Calculated Fermi velocity, density and product of resistivity and mean free path of crystals of space group R-3m

The table lists the Fermi velocity, density and product of resistivity and mean free path of 8 crystals of space group R-3m, calculated with PBEsol in VASP.

```
crystal  mean Fermi velocity (×10⁵ m/s)  density (g/cm³)  resistivity × mean free path (×10⁻¹⁶ Ω m²)
RhRu3                             5.719             12.6                                         4.1
CoIr                              4.056             16.8                                         4.2
InHg                             12.759             10.6                                         8.4
Ag                               13.180             10.8                                         8.4
MgIn                             12.028              5.0                                         9.3
Lu                                2.760             10.6                                        12.9
ZrNbSi2                           3.840              5.6                                        14.9
HfTiC2                            5.716              9.4                                        24.3
```

The extremes of product of resistivity and mean free path are HfTiC2 with 24.3 ×10⁻¹⁶ Ω m² and RhRu3 with 4.1 ×10⁻¹⁶ Ω m². On the whole, the density is lower where the product of resistivity and mean free path is larger. HfTiC2 and MgIn go against this: HfTiC2 has the larger product of resistivity and mean free path (24.3 ×10⁻¹⁶ Ω m² against 9.3 ×10⁻¹⁶ Ω m²), yet its density is higher (9.4 g/cm³ against 5.0 g/cm³).